Crystals that contain tantalum: Fermi velocity, density and mean nearest-neighbour distance

Listed here are 11 crystals that contain tantalum together with their Fermi velocity, density and mean nearest-neighbour distance. The values come from PBE calculations run in CP2K.

```
crystal,mean Fermi velocity (×10⁵ m/s),density (g/cm³),mean nearest-neighbour distance (Å)
TiTaW2 (P4/mmm),4.962,15.0,2.7790
TaSn (P-3m1),3.671,9.9,2.7830
TaRe2Mo (P2/m),5.467,17.1,2.7131
Ta2F (Fmmm),4.625,13.0,2.0798
TaVSi2 (P-6m2),2.970,6.0,2.4472
TaVH (Cm),4.341,11.3,1.8436
TaAl (C2/m),3.971,10.2,2.8162
TaMoC2 (P-3m1),3.788,11.2,2.2382
TaCrC2 (P-6m2),3.438,9.2,2.0601
TaC2 (P6/mmm),7.786,12.5,2.0415
HfTaZnRe (F-43m),2.984,14.9,2.8094
```

The highest Fermi velocity in the table belongs to TaC2, at 7.786 ×10⁵ m/s, and the lowest to TaVSi2, at 2.970 ×10⁵ m/s. In most cases, a crystal whose Fermi velocity is higher also has a higher density. Compare TaAl with HfTaZnRe: the Fermi velocity is 3.971 ×10⁵ m/s for TaAl and 2.984 ×10⁵ m/s for HfTaZnRe, so TaAl has the higher Fermi velocity. Its density, however, is lower, 10.2 g/cm³ against 14.9 g/cm³. The same kind of exception appears for TaC2 and TiTaW2. Of the two, TaC2 has the higher Fermi velocity, 7.786 ×10⁵ m/s against 4.962 ×10⁵ m/s, but its density is lower: 12.5 g/cm³ against 15.0 g/cm³ for TiTaW2. A similar Fermi velocity does not mean a similar density. For TaVSi2 and HfTaZnRe, the Fermi velocity is 2.970 ×10⁵ m/s and 2.984 ×10⁵ m/s, while the density is 6.0 g/cm³ and 14.9 g/cm³.